## Elastic constant C11, minimum optical phonon frequency and elastic constant C44 for a set of crystals that contain titanium

Below are the elastic constant C11, minimum optical phonon frequency and elastic constant C44 of 19 crystals that contain titanium, all calculated in Quantum ESPRESSO at the PBEsol level.

```
crystal                    C11 (GPa)  min. optical phonon at Γ (cm⁻¹)  C44 (GPa)
TiSi5N8 (F-43m)               449.82                            286.8      230.3
HfTi2N3 (P-3m1)               517.71                            148.5      213.6
TiRu6W (P4/mmm)               440.93                            115.1      183.4
TiS (NiAs type)               226.27                            255.3      182.2
HfTiC2 (P4/mmm)               494.39                            227.0      168.5
ZrTiN2 (P4/mmm)               502.68                            225.9      139.0
TiNiSi (P-62m)                305.76                            138.6      138.2
TiPd3 (Cu3Au type)            308.49                            144.7      127.6
TiAl2Pt (P4/mmm)              212.63                            124.1      112.5
TiAlNi2 (Heusler)             230.67                            119.1      106.3
TiGaNi2 (Heusler)             218.48                            122.1      103.3
Ti3InC (Pm-3m)                321.98                            168.5       88.4
TiZn3 (Cu3Au type)            147.60                            146.5       87.0
TiNbRu2 (Heusler)             324.64                            177.8       85.3
TiZnN2 (I-42d)                219.26                            151.6       80.1
TiGeO3 (cubic perovskite)     343.56                           -242.6       77.0
TiCoSb (half-Heusler)         288.62                            238.7       73.2
TiIrSb (half-Heusler)         252.30                            194.6       72.5
TiSi2C3 (P3m1)                390.89                            128.6       32.2
```

The elastic constant C11 does not follow the minimum optical phonon frequency in any clear way here. TiPd3 and TiZn3 almost match in minimum optical phonon frequency (144.7 cm⁻¹ against 146.5 cm⁻¹). Their elastic constants C11, 308.49 GPa and 147.60 GPa, do not.

In the phonon table, negative values mark imaginary frequencies, and any such value means the structure is unstable in this form.